A computational survey of formation energy and effective hole mass in crystals that contain vanadium

Using Quantum ESPRESSO at the PBE level, we have calculated the formation energy and effective hole mass of 16 crystals that contain vanadium. The results are collected in the table below. Values of the mean atomic mass are derived from the formula rather than from the calculations. Calculations of this sort leave open whether every crystal here can be made, and some remain purely theoretical.

```
crystal               formation energy (eV/atom)  mean atomic mass (u)  hole mass (mₑ)
Ta2NbVO10 (Pm)                            −2.596                    48           2.459
TaVO5 (Pm)                                −2.473                    45           2.162
LuV2BiO8 (I-4)                            −2.467                    51           1.372
NbVO5 (Pmn2_1)                            −2.460                    32           2.361
NbVZnCdO7 (P1)                            −2.079                    39           2.521
LuVN2F2 (P-4m2)                           −1.941                    49           2.935
VAlSn2O8 (I-4)                            −1.921                    37           4.754
VZn4AlO8 (P2/m)                           −1.805                    33           0.737
VBi2SbO8 (I-4)                            −1.585                    60           1.296
VAlCd4O8 (P2/m)                           −1.583                    47           0.718
Li3VTe4O12 (P1)                           −1.426                    39           2.192
VCu3SeS3 (R3m)                            −0.588                    52           0.695
VCoSi (half-Heusler)                      −0.554                    46           0.695
VCu3Se3S (R3m)                            −0.523                    64           0.598
V4Co4Si3Sn (P-43m)                        −0.398                    54           1.705
VGaSb4S10 (Cm)                            −0.320                    58           0.545
```

- The formation energy and the effective hole mass broadly move in opposite directions: where the former is higher, the latter is usually smaller.
- One exception is VAlSn2O8 relative to TaVO5. The formation energy is −1.921 eV/atom for VAlSn2O8 and −2.473 eV/atom for TaVO5, but the effective hole mass of VAlSn2O8, 4.754 mₑ, is larger than the 2.162 mₑ of TaVO5.
- Across the table, the effective hole mass spans from 0.545 mₑ in VGaSb4S10 up to 4.754 mₑ in VAlSn2O8.